## Table of elastic constant C33 and elastic constant C11 for crystals that contain silver

Using the unnamed code at the PBEsol level, the elastic constant C33 and elastic constant C11 were obtained for 8 crystals that contain silver. They are listed below.

<table>
<tr><th>crystal</th><th>C33 (GPa)</th><th>C11 (GPa)</th></tr>
<tr><td>BaAgBi (P6_3/mmc)</td><td>44.1</td><td>94</td></tr>
<tr><td>CuAgGe2 (P-3m1)</td><td>159.6</td><td>125</td></tr>
<tr><td>VAg3 (P4/mmm)</td><td>174.0</td><td>149</td></tr>
<tr><td>Ga3Ag2 (P-3m1)</td><td>90.3</td><td>84</td></tr>
<tr><td>Ag2HgGeSe4 (I-42m)</td><td>67.8</td><td>67</td></tr>
<tr><td>TaCo2Ag (P4/mmm)</td><td>316.8</td><td>353</td></tr>
<tr><td>ThAg2 (P6/mmm)</td><td>124.0</td><td>178</td></tr>
<tr><td>Ag2RhIr (P3m1)</td><td>296.1</td><td>355</td></tr>
</table>

- On the whole, the elastic constant C11 is higher where the elastic constant C33 is higher.
- CuAgGe2 and ThAg2 go against this: CuAgGe2 has the higher elastic constant C33 (159.6 GPa against 124.0 GPa), yet its elastic constant C11 is lower (125 GPa against 178 GPa).
- The highest elastic constant C11 belongs to Ag2RhIr (355 GPa) and the lowest to Ag2HgGeSe4 (67 GPa).